The volume per atom and shear modulus in the following table were computed in SevenNet 0.13.0 with SevenNet-l3i5+D3(BJ), for 9 crystals that contain scandium.

```
crystal            volume per atom (Å³)  shear modulus (GPa)
ScAlCu2O4 (P2/m)                   11.3                   55
ScGaIn2O6 (R3)                     11.9                   67
ScGaIn2O6 (P-6m2)                  12.4                   62
YSc2In2N5 (R3m)                    12.5                  101
ScIn3O6 (R-3)                      12.7                   63
ScInO3 (Cm)                        12.8                   39
ScGaInN3 (Pc)                      13.8                   53
ScVCl8 (P2)                        24.4                    5
Sc2Te3 (R-3m)                      28.1                   17
```

As a rule, a larger volume per atom goes with a lower shear modulus in this table, with some exceptions. Compare YSc2In2N5 and ScAlCu2O4: the volume per atom is larger for YSc2In2N5 (12.5 Å³, against 11.3 Å³), but the shear modulus is higher (101 GPa, against 55 GPa).

The shear modulus ranges from 5 GPa for ScVCl8 to 101 GPa for YSc2In2N5. Compare ScGaIn2O6 (P-6m2) and YSc2In2N5. Their volumes per atom are 12.4 Å³ and 12.5 Å³, nearly equal, but their shear moduli are 62 GPa and 101 GPa.

Some of these crystals exist only on paper, and calculations like these don't show which of them can actually be made.